VASP was used with PBE+D3(BJ) to calculate change in volume per atom, gap between filled and empty levels and substitution energy. The calculations cover 17 tellurium-doped crystals. The table below gives the results.

```
crystal     crystal structure                      defect  change in volume (%)  gap between filled and empty levels (eV)  substitution energy (eV)
HfSnSe3S                 P3m1  Te-doped, cell of 24 atoms                  3.26                                     0.272                       0.8
WS2                  P6_3/mmc  Te-doped, cell of 24 atoms                  2.97                                     0.815                       1.5
MoSeS                    C2/m  Te-doped, cell of 24 atoms                  2.59                                     0.708                       1.3
ZrS2                CdI2 type  Te-doped, cell of 27 atoms                  2.57                                     0.454                       1.3
Hf3SeS5                  P3m1  Te-doped, cell of 36 atoms                  2.15                                     0.476                       1.5
BiSbSe2I2              Pmn2_1  Te-doped, cell of 24 atoms                  1.54                                     1.201                       0.4
HfSn4Se3S7                 Cm  Te-doped, cell of 30 atoms                  1.37                                     0.324                       0.6
Se                     P3_221  Te-doped, cell of 27 atoms                  1.34                                     0.292                       0.0
Sb4Se3S3                   Pm  Te-doped, cell of 40 atoms                  1.00                                     0.846                       0.5
BiSe                    P-3m1  Te-doped, cell of 36 atoms                  0.94                                     0.000                       0.3
WMoP2Cl2                 P3m1  Te-doped, cell of 24 atoms                  0.87                                     0.000                       1.3
Ta2PdBr3N3                 Cm  Te-doped, cell of 27 atoms                  0.40                                     0.000                       1.4
SbSBr                    Pnma  Te-doped, cell of 24 atoms                  0.17                                     0.000                       2.0
YIO                    P4/nmm  Te-doped, cell of 24 atoms                 -0.05                                     0.000                       2.3
SnPb2I4Br2               P3m1  Te-doped, cell of 36 atoms                 -0.33                                     0.081                       2.5
CdHgI2Br2               P-4m2  Te-doped, cell of 24 atoms                 -0.68                                     0.160                       1.9
CdHgI4                  P-4m2  Te-doped, cell of 24 atoms                 -1.12                                     0.169                       1.9
```

Averaged over the 3 crystals that contain antimony, the gap between filled and empty levels is 0.682 eV. Averaged over the others, it is 0.268 eV. In this table, a larger change in volume per atom tends to go with a larger gap between filled and empty levels. The tendency has exceptions.

The tendency does not hold for every pair. For Te-doped HfSnSe3S, the change in volume per atom is larger than for Te-doped Sb4Se3S3 (3.26 % and 1.00 %), but the gap between filled and empty levels is smaller (0.272 eV and 0.846 eV). The comparison of Te-doped BiSe with Te-doped CdHgI4 gives another exception. Te-doped BiSe reaches the larger change in volume per atom of the two, with 0.94 % for Te-doped BiSe and -1.12 % for Te-doped CdHgI4. For gap between filled and empty levels, the value of Te-doped BiSe is smaller, with 0.000 eV for Te-doped BiSe and 0.169 eV for Te-doped CdHgI4.